Calculations with PBEsol in Quantum ESPRESSO gave the surface energy and work function of 7 films with (110) faces that contain selenium, which are listed in the table.

<table>
<tr><th>crystal</th><th>crystal structure</th><th>film</th><th>surface energy (J/m²)</th><th>work function (eV)</th></tr>
<tr><td>Ta4SeS(110)</td><td>P4mm</td><td>7.1 Å</td><td>1.7</td><td>4.183</td></tr>
<tr><td>LaSe(110)</td><td>rock salt</td><td>12.8 Å</td><td>1.0</td><td>2.456</td></tr>
<tr><td>SnSe(110)</td><td>rock salt</td><td>6.3 Å</td><td>0.5</td><td>4.239</td></tr>
<tr><td>CoNiSe4(110)</td><td>P2/m</td><td>8.7 Å</td><td>0.5</td><td>4.864</td></tr>
<tr><td>CuSe(110)</td><td>zinc blende</td><td>7.6 Å</td><td>0.5</td><td>5.563</td></tr>
<tr><td>TeSe(110)</td><td>P4/mmm</td><td>11.5 Å</td><td>0.2</td><td>4.902</td></tr>
<tr><td>VSbSe4(110)</td><td>Imma</td><td>10.3 Å</td><td>0.2</td><td>5.232</td></tr>
</table>

In most pairs of crystals, the one with the higher surface energy had the smaller work function. Not every pair followed it. CuSe(110) had a higher surface energy than TeSe(110) (0.5 J/m² against 0.2 J/m²), but a work function of 5.563 eV, which was larger than the 4.902 eV of TeSe(110). At the two ends of the range of work function stood CuSe(110) with 5.563 eV and LaSe(110) with 2.456 eV.